# Table of minimum optical phonon frequency, mean nearest-neighbour distance, maximum zone-centre phonon frequency without LO shift and density for crystals of space group P-6m2

The following table holds results for 10 crystals of space group P-6m2, namely their minimum optical phonon frequency, mean nearest-neighbour distance, maximum zone-centre phonon frequency without LO shift and density. These were computed with PET-OMat-S in UPET 0.3.1.

```
crystal	min. optical phonon at Γ (cm⁻¹)	mean nearest-neighbour distance (Å)	max. phonon at Γ, no LO shift (cm⁻¹)	density (g/cm³)
TaV2N3	164.8	2.112	642.5	9.51
HfSiN2	126.0	2.133	538.9	9.51
TaFeN2	102.2	2.169	600.0	10.72
Cu4Te3Se	20.6	2.683	168.7	7.47
Cd3BiSbAs2	-52.9	2.741	223.0	5.52
Y2Se2S	34.9	2.775	363.1	4.06
Ag3BrCl2	-41.1	2.830	190.1	5.63
Ta6GaSn	-58.3	2.873	201.8	14.44
Sc2GaBi3	52.8	2.999	221.7	7.53
Ca2BiBr	36.5	3.208	224.4	4.45
```

The highest minimum optical phonon frequency in the table belongs to TaV2N3 (164.8 cm⁻¹), and the lowest to Ta6GaSn (-58.3 cm⁻¹). The minimum optical phonon frequency mostly follows the maximum zone-centre phonon frequency without LO shift, so that a higher maximum zone-centre phonon frequency without LO shift tends to come with a higher minimum optical phonon frequency.

This does not hold for Cd3BiSbAs2 and Cu4Te3Se. Although Cd3BiSbAs2 has the higher maximum zone-centre phonon frequency without LO shift of the two (223.0 cm⁻¹ against 168.7 cm⁻¹), its minimum optical phonon frequency is lower, at -52.9 cm⁻¹ against 20.6 cm⁻¹. The crystals Cd3BiSbAs2 and Ca2BiBr have nearly the same maximum zone-centre phonon frequency without LO shift, 223.0 cm⁻¹ and 224.4 cm⁻¹, but clearly different values of the minimum optical phonon frequency, -52.9 cm⁻¹ and 36.5 cm⁻¹. When reading the table of phonon frequencies, treat a negative value as an imaginary frequency. Its presence shows that this form of the structure is not stable.